The net spin moments per atom of 14 crystals that contain copper are given below. These values come from calculations with r2SCAN+rVV10 in the unnamed plane-wave code. Before these calculations, all structures had been relaxed with PBEsol. The calculations do not produce the mean atomic mass. That value is fixed by the composition of each crystal.

```
crystal,mean atomic mass (u),net moment per atom (μB)
AlCoCu2 (R-3m),53.25,0.454
Na2Cu2TeO6 (C2/m),36.06,0.000
VCuAsO6 (Cc),31.71,0.111
FeCu3 (P4/mmm),61.62,0.000
Co3Cu3Sn2 (R3m),75.61,0.568
Mn2CuIr (C2/m),91.41,0.000
NiCu4Ag3 (Cm),79.56,0.050
Na2Cu2WO6 (C2/m),41.17,0.000
Ni2Cu2N (P4/mmm),51.70,0.136
Na2Cu2MoO6 (C2/m),33.18,0.000
Co2Ni2Cu (R-3m),59.76,1.013
Nb2Co2CuAg (Pmma),79.18,0.671
Co6Cu (R-3m),59.59,1.538
Co2Cu (P2/m),60.47,1.229
```

The mean atomic mass hardly separates NiCu4Ag3 from Nb2Co2CuAg: 79.56 u against 79.18 u. The net spin moment per atom separates them clearly: 0.050 μB against 0.671 μB. Plotting the net spin moment per atom against the mean atomic mass would give a scattered picture. In this table the two show no clear connection. Split the table into two groups. The 6 crystals that contain cobalt have a mean net spin moment per atom of 0.912 μB. The others have a mean of 0.037 μB.